The table lists the effective hole mass and band gap of 7 crystals that contain strontium, calculated with TPSS in Quantum ESPRESSO 7.5. Structural relaxation had been carried out beforehand with r2SCAN. The mean atomic mass is not a result of the calculations. It follows directly from the chemical formula.

```
crystal    structure  hole mass (mₑ)  band gap (eV)  mean atomic mass (u)
SrCaC2O6      Pmc2_1             4.0            5.2                  24.8
SrMgC2O6      Pmc2_1             2.4            4.6                  23.2
SrO        rock salt             0.9            3.5                  51.8
SrS        rock salt             0.5            2.6                  59.8
SrHfAl2O6     P4/mmm             1.8            2.3                  41.6
SrZrAl2O6     P4/mmm             0.8            1.9                  32.9
SrTiAl2O6     P4/mmm             0.7            0.5                  28.5
```

The effective hole mass ranges from 0.5 mₑ for SrS to 4.0 mₑ for SrCaC2O6. The band gap and the effective hole mass tend to increase together: crystals with a larger band gap mostly have a larger effective hole mass. The trend is broken by SrS and SrZrAl2O6. With 2.6 eV, SrS has a larger band gap than SrZrAl2O6 with 1.9 eV, but the effective hole mass of SrS (0.5 mₑ) is smaller than that of SrZrAl2O6 (0.8 mₑ). The effective hole mass increases steadily along SrTiAl2O6 0.7 mₑ, SrZrAl2O6 0.8 mₑ, SrHfAl2O6 1.8 mₑ, in which a single element is replaced by the heavier members of its group.